This table covers 9 films that contain platinum. For each, it gives the density of states near the Fermi level, surface energy and work function, calculated with PBEsol in VASP 6.6.1.

```
crystal        crystal structure    film  DOS within 0.2 eV of the Fermi level (states/eV per atom)  surface energy (J/m²)  work function (eV)
TiPtSi2(100)              Pmn2_1   8.1 Å                                                      0.491                  1.305               4.455
PtRh(110)                 P4/mmm   9.6 Å                                                      1.858                  2.533               5.522
PdPt(101)                 P4/mmm  11.2 Å                                                      1.941                  1.773               5.575
CuPtO2(110)                 Pmna   6.6 Å                                                      0.733                  1.366               5.122
CePt(110)                   Cmcm   3.6 Å                                                      4.688                  1.353               2.362
NiPtRu2(010)                  Cm   6.6 Å                                                      1.680                  2.918               4.798
Pt2Si(100)                I4/mmm  11.8 Å                                                      0.382                  1.835               5.313
Pd5PtGe3(010)               Amm2  17.3 Å                                                      0.266                  1.529               4.774
PtTe(10-10)            NiAs type  11.0 Å                                                      0.515                  0.514               4.656
```

Surface energy and work function mostly rise together. A higher surface energy usually comes with a larger work function. An exception is NiPtRu2(010). Its surface energy of 2.918 J/m² is higher than the 1.773 J/m² of PdPt(101). Its work function of 4.798 eV is smaller than the 5.575 eV of PdPt(101). For surface energy, NiPtRu2(010) stands at the top with 2.918 J/m². PtTe(10-10) stands at the bottom with 0.514 J/m². CuPtO2(110) and CePt(110) nearly match in surface energy: 1.366 J/m² against 1.353 J/m². In work function they do not: 5.122 eV against 2.362 eV.